Calculated work function and density of states near the Fermi level for films that contain carbon

Calculations with r2SCAN in VASP 6.6.1 gave the work function and density of states near the Fermi level of 17 films that contain carbon shown in the table. Crystal structures were relaxed with PBEsol before these calculations.

| crystal | crystal structure | film | work function (eV) | DOS within 0.2 eV of the Fermi level (states/eV per atom) |
|---|---|---|---|---|
| Zr3CN2(001) | I4/mmm | 6.9 Å | 2.2 | 0.235 |
| TiTa2VC4(010) | C2/m | 6.1 Å | 4.1 | 0.419 |
| Zr5CN4(100) | C2/m | 14.0 Å | 3.7 | 0.295 |
| TaNb2CN2(010) | Imm2 | 8.8 Å | 3.0 | 0.402 |
| Ti5VC6(010) | C2/m | 4.5 Å | 3.8 | 0.480 |
| TiNbC2(11-20) | R-3m | 9.3 Å | 3.9 | 0.338 |
| VC(001) | rock salt | 10.3 Å | 4.3 | 0.540 |
| Si2GeC(11-20) | R3m | 5.1 Å | 5.0 | 0.301 |
| TaNbC2(100) | C2/m | 4.4 Å | 3.2 | 0.315 |
| Zr5C2N3(100) | C2/m | 7.3 Å | 2.5 | 0.263 |
| TaNbCN(11-20) | R-3m | 4.7 Å | 4.1 | 0.579 |
| Zr2VCN2(010) | Imm2 | 9.0 Å | 2.8 | 0.350 |
| TiNb3CN3(11-20) | R3m | 7.7 Å | 3.5 | 0.381 |
| MoCS(010) | Cmc2_1 | 5.0 Å | 4.6 | 0.270 |
| ZrHf3CN(010) | Amm2 | 7.5 Å | 3.5 | 0.725 |
| Nb2CN(001) | Pmmn | 12.5 Å | 3.3 | 0.426 |
| Mg3NiC4(010) | Immm | 10.8 Å | 3.8 | 0.290 |

The largest work function in the table is that of Si2GeC(11-20) (5.0 eV), the smallest that of Zr3CN2(001) (2.2 eV). In this table, work function does not follow density of states near the Fermi level in any clear way. Crystals that contain zirconium (5 entries) have a mean work function of 2.9 eV, the others one of 3.9 eV.